For this entry we calculated the band gaps of 7 crystals of space group P3_121, using GLLB-SC as implemented in GPAW 26.7.0. The atomic positions and cell shapes used here were obtained earlier with PBE. Keep in mind that the mean atomic mass is fixed by the formula and is not an output of the calculations.

| crystal | band gap (eV) | mean atomic mass (u) |
|---|---|---|
| Te | 0.38 | 128 |
| Se | 1.74 | 79 |
| SnO2 | 4.27 | 50 |
| GeO2 | 5.99 | 35 |
| S | 4.07 | 32 |
| TiO2 | 5.73 | 27 |
| SiO2 | 9.67 | 20 |

On the whole, the band gap goes down as the mean atomic mass goes up. Expect some exceptions. An exception to watch for is SnO2. Its mean atomic mass of 50 u is above the 32 u of S, and still its band gap (4.27 eV) is larger than that of S (4.07 eV). For SiO2 9.67 eV, GeO2 5.99 eV, SnO2 4.27 eV, where one element steps down its group, the band gap drops steadily from one member to the next.